# Crystals of space group P-6m2 that contain nitrogen, density of states near the Fermi level, mean nearest-neighbour distance and formation energy

This table lists the density of states near the Fermi level, mean nearest-neighbour distance and formation energy of 9 crystals of space group P-6m2 that contain nitrogen, which I calculated with optB88-vdW in CP2K.

```
crystal    DOS within 0.2 eV of the Fermi level (states/eV per atom)  mean nearest-neighbour distance (Å)  formation energy (eV/atom)
TaWCN                                                            0.2                                 2.20                      −0.728
ZrHfN2                                                           0.3                                 2.27                      −2.052
HfTiN2                                                           0.3                                 2.19                      −1.976
ZnSiN2                                                           0.4                                 1.85                       0.362
ZnSi4PbN2                                                        0.4                                 2.29                       0.209
HfVN2                                                            0.5                                 2.15                      −1.486
NbMoN2                                                           0.5                                 2.21                      −0.923
TaMoN2                                                           0.5                                 2.21                      −0.960
TaNbCN                                                           0.5                                 2.24                      −0.879
```

In this table I see no clear relation between the mean nearest-neighbour distance and the formation energy. In this table ZnSi4PbN2 reaches the largest mean nearest-neighbour distance, 2.29 Å, while ZnSiN2 has the smallest mean nearest-neighbour distance, 1.85 Å.